For 9 crystals of space group P6/mmm that contain arsenic, the volume per atom and density were calculated with PBE, using VASP 6.6.1. The results are collected in the table that follows. Unlike the other columns, the mean atomic mass was not calculated but derived from each formula.

| crystal | volume per atom (Å³) | density (g/cm³) | mean atomic mass (u) |
|---|---|---|---|
| B3As4 | 24.3 | 3.244 | 47 |
| B3As | 10.2 | 4.361 | 27 |
| AlB2As3 | 15.7 | 4.807 | 46 |
| GaAs3 | 25.0 | 4.884 | 74 |
| Sn3As | 33.8 | 5.291 | 108 |
| Ga3B2As | 15.5 | 5.462 | 51 |
| InAs5 | 22.2 | 6.096 | 82 |
| In3Sb2As | 26.5 | 6.918 | 110 |
| La3Pt2As | 32.1 | 7.596 | 147 |

Among these crystals, La3Pt2As has the highest density, at 7.596 g/cm³, and B3As4 the lowest, at 3.244 g/cm³. As a rule, though not without exceptions, the density rises with the mean atomic mass. The trend fails for B3As4 against B3As: B3As4 leads in mean atomic mass (47 u against 27 u), but its density is lower (3.244 g/cm³ against 4.361 g/cm³). With a volume per atom of 24.3 Å³, against 10.2 Å³ for B3As, the atoms of B3As4 are spread out enough to make it the less dense of the two, even though they are heavier. Averaged over the 4 crystals that contain boron, the density is 4.468 g/cm³. For the remainder, the average is 6.157 g/cm³.